Using VASP at the TPSSh level, I obtained the minimum direct gap, density and mean nearest-neighbour distance for 6 crystals of three elements, as tabulated below. Unlike the other columns, the mean atomic mass requires no calculation and is derived from the formula alone.

| crystal | minimum direct gap (eV) | density (g/cm³) | mean atomic mass (u) | mean nearest-neighbour distance (Å) |
|---|---|---|---|---|
| SiC2N4 (Pn-3m) | 5.265 | 1.2 | 15.45 | 1.27 |
| GaAgO2 (R-3m) | 2.777 | 7.2 | 52.40 | 2.03 |
| NaNbO3 (P4mm) | 3.530 | 4.4 | 32.78 | 2.04 |
| KNbO3 (P4mm) | 3.329 | 4.6 | 36.00 | 2.10 |
| CsNbO3 (P4mm) | 3.550 | 5.0 | 54.76 | 2.12 |
| ZnHgSe2 (Cm) | 0.707 | 6.7 | 105.98 | 2.52 |

I observe a tendency for the mean atomic mass to increase along with the density, with some exceptions. An exception is found for GaAgO2 and CsNbO3: the density of GaAgO2 is higher (7.2 g/cm³ against 5.0 g/cm³), yet its mean atomic mass is lower (52.40 u against 54.76 u). I find CsNbO3 less dense than GaAgO2 despite its heavier atoms. The reason is the volume per atom, 18.17 Å³ for CsNbO3 against 12.06 Å³ for GaAgO2, since density is the mean atomic mass divided by that volume. Of all entries, GaAgO2 has the highest density (7.2 g/cm³) and SiC2N4 the lowest (1.2 g/cm³).